For 16 crystals of three elements, the density and mean nearest-neighbour distance were calculated with revPBE in the unnamed plane-wave code. The results are given below. The mean atomic mass is computed from the formula and is not an output of the calculations.

| crystal | structure | mean atomic mass (u) | density (g/cm³) | mean nearest-neighbour distance (Å) |
|---|---|---|---|---|
| In2SbP | P-4m2 | 96 | 5.0 | 2.706 |
| WMoSe6 | P4/mmm | 94 | 5.1 | 2.480 |
| In2AsP | P-4m2 | 84 | 4.9 | 2.635 |
| Lu2Ru3Si5 | Ibam | 79 | 8.1 | 2.511 |
| Zr2Pb3O7 | I4/mmm | 76 | 8.0 | 2.227 |
| Zr4Co7Ge6 | Im-3m | 71 | 8.1 | 2.534 |
| In2PN | P-4m2 | 69 | 5.4 | 2.342 |
| Lu2Co3Si5 | Ibam | 67 | 7.6 | 2.390 |
| Lu2Ni3Si5 | Ibam | 67 | 7.4 | 2.398 |
| Lu2Fe3Si5 | Ibam | 66 | 7.5 | 2.423 |
| LaTiO3 | cubic perovskite | 47 | 6.2 | 2.154 |
| FePdB2 | Pmn2_1 | 46 | 8.3 | 2.001 |
| Al3As2P | Cmc2_1 | 44 | 3.2 | 2.430 |
| CrMoC2 | P4/mmm | 43 | 7.3 | 2.124 |
| FeNiB2 | Pmn2_1 | 34 | 7.0 | 1.974 |
| GaAlN2 | P3m1 | 31 | 4.6 | 1.932 |

In2SbP shows the largest mean nearest-neighbour distance in the table (2.706 Å). The smallest mean nearest-neighbour distance belongs to GaAlN2 (1.932 Å). There is a positive tendency: where the mean atomic mass is higher, the mean nearest-neighbour distance is usually larger. Zr2Pb3O7 is an exception to this: its mean atomic mass is higher than that of Al3As2P (76 u against 44 u), yet its mean nearest-neighbour distance is smaller (2.227 Å against 2.430 Å).